For 6 elemental crystals, the product of resistivity and mean free path, melting point and Drude plasma energy were calculated with r2SCAN in VASP 6.6.1, and the table gathers the results. Melting was simulated with a machine-learned potential, and the result corrected to r2SCAN.

| crystal | resistivity × mean free path (×10⁻¹⁶ Ω m²) | melting point (K) | Drude plasma energy (eV) |
|---|---|---|---|
| Au (fcc) | 8.53 | 814.7 | 9.1 |
| Ag (fcc) | 8.51 | 1000.0 | 9.3 |
| Mg (hcp) | 10.46 | 1042.8 | 7.4 |
| Ir (fcc) | 3.75 | 2362.1 | 10.7 |
| Mo (bcc) | 6.27 | 2843.7 | 8.6 |
| Os (hcp) | 5.57 | 3126.2 | 8.6 |

In most rows, melting point and product of resistivity and mean free path pull in opposite directions: a higher melting point usually comes with a smaller product of resistivity and mean free path. One pair that goes against it is Mg and Au. Although Mg has the higher melting point, 1042.8 K compared with 814.7 K, its product of resistivity and mean free path of 10.46 ×10⁻¹⁶ Ω m² is larger than the 8.53 ×10⁻¹⁶ Ω m² of Au. Au has the lowest melting point in the set, 814.7 K, while that of Os is the highest, at 3126.2 K. The 3 crystals that have the fcc structure have a mean melting point of 1392.3 K, against 2337.6 K for the rest.